# Calculated mean nearest-neighbour distance and phonon-limited resistivity at 300 K of crystals of three elements

Calculations with PBEsol in the unnamed code supply the mean nearest-neighbour distance and phonon-limited resistivity at 300 K of the 9 crystals of three elements gathered in the following table.

| crystal | structure | mean nearest-neighbour distance (Å) | resistivity from phonons at 300 K (μΩ cm) |
|---|---|---|---|
| TiVN | P4/nmm | 1.97 | 15 |
| ZrTi2O | Cmmm | 2.13 | 29 |
| Ti4C3N | Pm-3m | 2.13 | 15 |
| Hf4C3N | Pm-3m | 2.29 | 14 |
| TaNi2Si2 | I4/mmm | 2.33 | 26 |
| HfNi2Si2 | I4/mmm | 2.37 | 12 |
| ZrNi2Si2 | I4/mmm | 2.37 | 12 |
| Sr3InO | Pm-3m | 2.79 | 100 |
| LuPd2Sn | Heusler | 2.87 | 44 |

At the top of the range in mean nearest-neighbour distance stands LuPd2Sn with 2.87 Å, while TiVN, with 1.97 Å, sits at the bottom. No clear connection between the phonon-limited resistivity at 300 K and the mean nearest-neighbour distance appears in these data.